**Data memo: bulk modulus and minimum optical phonon frequency of crystals of space group Amm2 that contain oxygen**

For each of 14 crystals of space group Amm2 that contain oxygen, the bulk modulus and minimum optical phonon frequency were calculated with SevenNet-0 using SevenNet 0.13.0 and are given in the table below.

| crystal | bulk modulus (GPa) | min. optical phonon at Γ (cm⁻¹) |
|---|---|---|
| Li4TaAlO6 | 81.79 | 139.99 |
| MgZnSi4O10 | 149.58 | 119.61 |
| Ba2ScTaO6 | 114.87 | 84.32 |
| IrMoO5 | 176.29 | 81.82 |
| Na2CuAgO4 | 39.84 | 79.04 |
| KZr2AlO6 | 60.66 | 75.75 |
| K2CuAuO4 | 38.89 | 70.21 |
| Ba2TiPbO6 | 86.84 | 69.31 |
| BaCaSn2O6 | 130.49 | 61.76 |
| CeGd3O4 | 98.61 | 55.97 |
| Cd2SeSO8 | 49.64 | 52.44 |
| Ca2NbBiO6 | 42.67 | 49.76 |
| CaZr2PbO6 | 99.57 | 47.73 |
| ScTaPb2O6 | 100.96 | 42.67 |

The minimum optical phonon frequency does not follow the bulk modulus in any clear way here. Averaged over the 3 crystals that contain calcium, the minimum optical phonon frequency is 53.08 cm⁻¹. Over the remaining crystals it is 79.19 cm⁻¹.